Calculated distance to the site's neighbours and maximum gap near the Fermi level of point defects in crystals that contain silicon

For 14 point defects in crystals that contain silicon we compute the distance to the site's neighbours and maximum gap near the Fermi level with PBEsol in GPAW. The table gives the values.

```
crystal,crystal structure,defect,mean distance to neighbours (Å),max. gap near the Fermi level (eV)
Si7Ge5,R3,14.3% P,2.37,0.20
Si2GeN4,P2_1/m,12.5% Sb,2.02,1.81
Si5SnC6,Cm,"In-doped, cell of 36 atoms",2.17,1.99
SiC,Imm2,"Al-doped, −3% biaxial strain in the (110) plane, cell of 32 atoms",1.95,0.66
SiGe2,I-4m2,25% Sb,2.61,0.35
ZnSiO3,Ibam,25% In,2.03,2.44
Si5Ge3,P-43m,5% In,2.53,0.31
TiSi2O6,C222,"Ta-doped, cell of 36 atoms",1.90,3.33
SiGe4SnN8,C2/m,6.25% C,2.03,0.94
Si9Ge5,R3m,"As-doped, cell of 42 atoms",2.43,0.39
Si3N4,P6_3/m,"Ce-doped, cell of 28 atoms",2.12,1.18
SiSn,zinc blende,"Ga-doped, cell of 32 atoms",2.45,0.48
Si3Ge7,R3m,"Sb-doped, cell of 30 atoms",2.63,0.24
SiGe,R-3m,"As-doped, cell of 28 atoms",2.46,0.37
```

Among the crystals, Sb-doped Si3Ge7 reaches the largest distance to the site's neighbours with 2.63 Å, while Ta-doped TiSi2O6 shows the smallest distance to the site's neighbours with 1.90 Å. Sorting by maximum gap near the Fermi level, we find that the distance to the site's neighbours mostly falls as the maximum gap near the Fermi level rises. A case that does not fit is the comparison of In-doped Si5SnC6 (maximum gap near the Fermi level 1.99 eV, distance to the site's neighbours 2.17 Å) with Al-doped SiC (maximum gap near the Fermi level 0.66 eV, distance to the site's neighbours 1.95 Å), where the larger maximum gap near the Fermi level is accompanied by a larger distance to the site's neighbours. The mean distance to the site's neighbours is 2.38 Å among the 8 crystals that contain germanium and 2.10 Å among the others.